We begin with a table of 10 single layers. It shows the ionisation energy, electron affinity and minimum direct gap of each crystal, calculated in Quantum ESPRESSO with LDA. Before these calculations were made, the structures were relaxed with r2SCAN+D3(BJ).

```
crystal,ionisation energy (eV),electron affinity (eV),minimum direct gap (eV)
AlCl3,8.072,2.69,5.38
MgI2,6.613,3.10,3.88
SiH,5.232,3.16,2.33
MgZnI4,6.452,4.50,2.22
ZnCdH4O4,4.322,2.11,2.21
WSe2,5.406,3.84,1.56
InTe,5.641,4.23,1.47
B2AsN,5.384,4.25,1.14
BiSbSe3,5.855,5.28,1.03
Sb2Te3,5.210,4.55,0.89
```

The minimum direct gap ranges from 0.89 eV for Sb2Te3 to 5.38 eV for AlCl3. Broadly speaking, the minimum direct gap decreases as the electron affinity increases in this set, so that a larger electron affinity generally means a smaller minimum direct gap. Not every crystal fits this picture. For MgI2 the electron affinity is 3.10 eV, which is larger than the 2.11 eV of ZnCdH4O4, but for ZnCdH4O4 the minimum direct gap is 2.21 eV, and that of MgI2, 3.88 eV, is larger.